**Computed c-axis phonon-limited electron mobility at 300 K and c-axis phonon-limited hole mobility at 300 K for a set of crystals that contain germanium**

For 6 crystals that contain germanium, the c-axis phonon-limited electron mobility at 300 K and c-axis phonon-limited hole mobility at 300 K were calculated with r2SCAN, using VASP 6.6.1. The results are gathered in the table below. For the mobility, the bands were fitted to HSE06 in VASP, and the electron–phonon couplings come from a GGA in Quantum ESPRESSO. The column with the mean atomic mass is not calculated. Its values follow from the formula of each crystal.

| crystal | c-axis phonon-limited electron mobility at 300 K (cm²/(V s)) | mean atomic mass (u) | c-axis phonon-limited hole mobility at 300 K (cm²/(V s)) |
|---|---|---|---|
| SiGe3 (P-4m2) | 19011.25 | 61.5 | 1760 |
| SiGe5 (P3m1) | 1518.08 | 65.2 | 1431 |
| Si7Ge (P-4m2) | 723.98 | 33.7 | 754 |
| MgGeN2 (I-42d) | 775.36 | 31.2 | 82 |
| GeS2 (I-42d) | 20.90 | 45.6 | 41 |
| AlGeP (P3m1) | 379.09 | 43.5 | 27 |

Crystals with a higher c-axis phonon-limited hole mobility at 300 K tend to have a higher c-axis phonon-limited electron mobility at 300 K as well. We should not read too much into this tendency. For Si7Ge the c-axis phonon-limited hole mobility at 300 K is 754 cm²/(V s) and for MgGeN2 it is 82 cm²/(V s), so Si7Ge has the higher c-axis phonon-limited hole mobility at 300 K. Its c-axis phonon-limited electron mobility at 300 K, however, is lower, at 723.98 cm²/(V s) against 775.36 cm²/(V s). Among the crystals in the table, SiGe3 has the highest c-axis phonon-limited hole mobility at 300 K (1760 cm²/(V s)), and AlGeP has the lowest c-axis phonon-limited hole mobility at 300 K (27 cm²/(V s)).